For 14 crystals of three elements we have calculated the shear modulus, Poisson's ratio, elastic constant C44 and minimum direct gap with PBEsol, using VASP, and the results are collected in the following table.

```
crystal                     shear modulus (GPa)  Poisson's ratio  C44 (GPa)  minimum direct gap (eV)
Ta2Hg2O7 (Fd-3m)                             76            0.303      82.03                     1.00
HfGeO4 (I-4m2)                               60            0.355      44.81                     3.39
Ca3SbN (Pm-3m)                               53            0.168      52.19                     0.31
Al5AsP4 (I-4)                                44            0.275      57.93                     1.81
SrBi2O6 (P-31m)                              36            0.304      35.53                     1.55
Zn3CdO4 (I-42m)                              32            0.390      50.99                     0.20
Zn6TeS5 (P31m)                               31            0.310      26.05                     1.71
Li3NbO8 (I-42m)                              30            0.275      16.43                     2.44
Al3InSb4 (R3m)                               26            0.278      23.36                     0.77
SnPbO3 (R-3)                                 24            0.253      17.87                     3.01
KSnP (P6_3mc)                                20            0.237      17.04                     0.92
LiAgH2 (R-3m)                                20            0.290      11.24                     0.74
CsCdCl3 (cubic perovskite)                   16            0.303      13.38                     2.24
Cd5TeSe4 (I-4m2)                             15            0.364      20.94                     0.36
```

For the crystals at hand, the minimum direct gap does not follow the elastic constant C44 in any recognisable way.